**Crystals of space group I4/mcm, longitudinal speed of sound and elastic constant C44**

For 8 crystals of space group I4/mcm we now have longitudinal speed of sound and elastic constant C44, calculated at the PBEsol level in the unnamed plane-wave code. They are all in the table.

```
crystal	longitudinal speed of sound (km/s)	C44 (GPa)
Ta2Ni	4.815	94.55
Th2InH4	4.366	64.98
Ti5AlSb2	5.998	53.13
Al5Cu	6.417	42.55
Th2Ag	3.207	35.56
Th2Pd	3.177	28.96
KInS2	3.577	10.15
CsInS2	3.046	9.77
```

There is a general tendency for a higher elastic constant C44 to come with a higher longitudinal speed of sound. Ta2Ni and Al5Cu don't fit this. The elastic constant C44 of Ta2Ni is higher (94.55 GPa vs. 42.55 GPa), but its longitudinal speed of sound of 4.815 km/s is lower than the 6.417 km/s of Al5Cu.